**Films that contain antimony: electron affinity and band gap**

The table lists the electron affinity and band gap of 12 films that contain antimony, calculated with PBE+D3 in GPAW. All calculations use structures relaxed earlier with PBE.

```
crystal            crystal structure                     film  electron affinity (eV)  band gap (eV)
AlInSbP(11-20)                  P3m1                    6.4 Å                    4.45            0.4
Ge15Sb2N18(0001)                   –   8 Å, Sb at the surface                    4.20            0.7
Ga5Sb2As3(110)                     –  10 Å, Sb at the surface                    4.10            0.4
GaSb(110)                zinc blende                   17.6 Å                    4.08            0.4
Al2SbAs(11-20)                   R3m                    8.5 Å                    3.95            1.0
InBSbP(11-20)                   P3m1                    7.9 Å                    3.92            0.8
Ga4In2SbAsP4(100)                  –   8 Å, Sb at the surface                    3.81            1.2
Ga2InSbAs2(11-20)               P3m1                    4.3 Å                    3.77            1.3
AlGaSbAs(11-20)                 P3m1                    8.5 Å                    3.75            1.2
AlGaSbP(11-20)                   R3m                    4.1 Å                    3.68            1.7
Ga2SbP(11-20)                      –   8 Å, Sb at the surface                    3.49            1.3
In3SbAsP(11-20)                 P3m1                    4.4 Å                    3.46            1.5
```

Electron affinity and band gap tend to move in opposite directions in this table. Ge15Sb2N18(0001) goes against this: its electron affinity is larger than that of GaSb(110) (4.20 eV against 4.08 eV), yet its band gap is larger (0.7 eV against 0.4 eV).